The following table gives the shear modulus, density and elastic constant C12 of 8 crystals of space group P3m1, as calculated with PET-OMat-S in UPET 0.3.1.

```
crystal       shear modulus (GPa)  density (g/cm³)  C12 (GPa)
AlGaIn4Sb6                  18.48             5.18         26
Mg6TeS5                     16.67             2.43         41
AlGaIn2P4                   37.09             3.96         45
Si2Ge3C                     52.21             4.26         46
Mg3Cu3SeS5                  12.95             3.32         55
Ti2Al9Ni2Cu2                54.20             4.12         71
Al5Ga5C6N2                  97.50             4.50        102
Ta3VN2                      85.61            13.40        162
```

The elastic constant C12 ranged from 26 GPa for AlGaIn4Sb6 to 162 GPa for Ta3VN2. The shear modulus and the elastic constant C12 tended to rise together: where the shear modulus was higher, the elastic constant C12 was usually higher as well. A comparison of AlGaIn4Sb6 and Mg3Cu3SeS5 gave a contrary result: AlGaIn4Sb6 had a higher shear modulus (18.48 GPa, against 12.95 GPa for Mg3Cu3SeS5), but its elastic constant C12 was lower (26 GPa, against 55 GPa).